Table of minimum direct gap, volume per atom, formation energy and density for crystals of space group I-4m2

Calculations with PBEsol in VASP gave the minimum direct gap, volume per atom, formation energy and density listed here for 9 crystals of space group I-4m2.

\begin{tabular}{lrrrr}
\hline
crystal & minimum direct gap (eV) & volume per atom (Å³) & formation energy (eV/atom) & density (g/cm³) \\
\hline
Zn4CdO5 & 0.236 & 12.63 & -1.38 & 5.969 \\
Mg2Cd3O5 & 0.403 & 14.40 & -1.67 & 5.373 \\
B5SbAs2P2 & 0.248 & 13.57 & -0.03 & 4.744 \\
Si2Ge3Sn & 0.152 & 23.45 & 0.06 & 4.636 \\
Zn5SeS4 & 1.811 & 19.84 & -0.78 & 4.471 \\
Al2InB5N8 & 2.988 & 8.12 & -0.74 & 4.281 \\
Mg4CdSe5 & 1.943 & 26.56 & -1.08 & 3.780 \\
Mg4AsNCl2 & 1.369 & 17.59 & -1.01 & 3.033 \\
SiO2 & 5.757 & 21.16 & -2.86 & 1.572 \\
\hline
\end{tabular}

At 5.757 eV, the minimum direct gap of SiO2 is the largest in the table. The smallest is that of Si2Ge3Sn, at 0.152 eV. Across the table, the minimum direct gap tends to be smaller in crystals whose density is higher. Compare Mg2Cd3O5 and Si2Ge3Sn: the density is 5.373 g/cm³ for Mg2Cd3O5 and 4.636 g/cm³ for Si2Ge3Sn, while the minimum direct gap is 0.403 eV and 0.152 eV. So the crystal with the higher density here has the larger minimum direct gap.